### Reading a table of Fermi velocity and mean nearest-neighbour distance for crystals of space group P4/mmm that contain nickel

We calculated the Fermi velocity and mean nearest-neighbour distance of 10 crystals of space group P4/mmm that contain nickel with PBEsol, running the calculations in VASP. The table gathers the results. One column needs no calculation at all: the mean atomic mass comes straight from the formula.

| crystal | mean Fermi velocity (×10⁵ m/s) | mean nearest-neighbour distance (Å) | mean atomic mass (u) |
|---|---|---|---|
| Fe2NiRu | 2.28 | 2.4434 | 68 |
| Ti2NiCu | 2.32 | 2.5869 | 54 |
| Fe3Ni | 2.36 | 2.4326 | 57 |
| HfVNi2 | 2.48 | 2.5314 | 87 |
| HfNbNi2 | 3.46 | 2.6616 | 97 |
| HfTaNi2 | 3.57 | 2.6328 | 119 |
| NbGaNi2 | 4.50 | 2.5158 | 70 |
| LiNiCu2 | 4.94 | 2.4884 | 48 |
| InNi2Sb | 5.22 | 2.7332 | 88 |
| AlNi | 7.45 | 2.4786 | 43 |

- Scanning the Fermi velocity column, you will find the largest value for AlNi, at 7.45 ×10⁵ m/s, and the smallest for Fe2NiRu, at 2.28 ×10⁵ m/s.
- Knowing the Fermi velocity of a crystal in this table tells you little about its mean nearest-neighbour distance.
- In HfVNi2 2.48 ×10⁵ m/s, HfNbNi2 3.46 ×10⁵ m/s, HfTaNi2 3.57 ×10⁵ m/s, a single element is replaced by the next one down its group each time, and the Fermi velocity goes up with each replacement.